All ionisation energy and band gap values in the following table come from MS2 calculations in GPAW. The table covers 17 films with (11-20) faces. Before these calculations, I relaxed the crystal structures with a different method, PBEsol.

```
crystal          crystal structure             film  ionisation energy (eV)  band gap (eV)
CdZnS2(11-20)                 P3m1            7.9 Å                     6.3           2.53
Al2GaP3(11-20)                P3m1            7.7 Å                     5.9           1.65
GaAlP2(11-20)                  R3m            7.7 Å                     5.9           1.60
GaP(11-20)                wurtzite            7.7 Å                     5.8           2.01
Cd2TeSe(11-20)                 R3m           11.1 Å                     5.5           1.45
Ga2PN(11-20)                   R3m            7.0 Å                     5.5           1.28
CdHgTeSe(11-20)                R3m            6.7 Å                     5.4           1.12
SiC(11-20)                wurtzite  9.2 Å, H-capped                     5.3           3.19
SiGe3(11-20)                  P3m1  5.9 Å, H-capped                     5.3           2.36
Ga3As2N(11-20)                P3m1            5.6 Å                     5.2           0.78
Si3Ge(11-20)                   R3m  5.8 Å, H-capped                     5.1           1.95
InCuSeS(11-20)                P3m1            4.0 Å                     5.1           1.17
Ga3SbAsP(11-20)               P3m1            8.1 Å                     5.1           0.97
In3SbAs2(11-20)               P3m1            6.6 Å                     4.9           0.33
Si2GeC(11-20)                 P3m1            3.4 Å                     4.6           0.15
TlBiTe2(11-20)                R-3m            9.0 Å                     4.5           0.63
K4ZnAsP(11-20)                 R3m           11.3 Å                     2.8           0.81
```

- Crystals with a larger band gap mostly have a higher ionisation energy as well.
- There are exceptions, such as SiC(11-20) and GaAlP2(11-20): SiC(11-20) has the larger band gap (3.19 eV against 1.60 eV), yet its ionisation energy is lower (5.3 eV against 5.9 eV).
- Si3Ge(11-20) and CdHgTeSe(11-20) do not follow the tendency either: Si3Ge(11-20) has the larger band gap (1.95 eV against 1.12 eV), yet its ionisation energy is lower (5.1 eV against 5.4 eV).
- A mean band gap of 0.72 eV holds for the 4 crystals that contain arsenic, and one of 1.62 eV for all others.